## Crystals that contain germanium and their computed volume per atom and effective electron mass

For 7 crystals that contain germanium I ran rev-vdW-DF2 calculations in Quantum ESPRESSO 7.5. The table shows the resulting volume per atom and effective electron mass. The mean atomic mass column comes straight from the chemical formula, not from the calculations.

```
crystal	structure	volume per atom (Å³)	mean atomic mass (u)	electron mass (mₑ)
MgGeO2	P4/nmm	15.494	32.23	0.44
Ge8Se7S	Cm	23.149	72.87	0.24
Ge3SnSe2S2	Pm	23.191	69.83	0.24
Ge4TeSe2S	Pm	24.110	76.02	0.27
Ge3SnTe2Se2	Pm	26.781	93.72	0.20
Ge2Bi2Te5	P-3m1	31.171	133.47	0.13
Ge3SnBr8	P-6m2	32.816	81.32	1.07
```

- The volume per atom and the mean atomic mass follow each other fairly well: a larger volume per atom mostly means a higher mean atomic mass, with some exceptions.
- I'd point to Ge3SnSe2S2 and Ge8Se7S as one exception. The volume per atom is 23.191 Å³ for Ge3SnSe2S2 and 23.149 Å³ for Ge8Se7S, while the mean atomic mass is 69.83 u for Ge3SnSe2S2 and 72.87 u for Ge8Se7S, so the mean atomic mass of Ge3SnSe2S2 is lower despite its larger volume per atom.
- The volume per atom ranges from 15.494 Å³ for MgGeO2 up to 32.816 Å³ for Ge3SnBr8.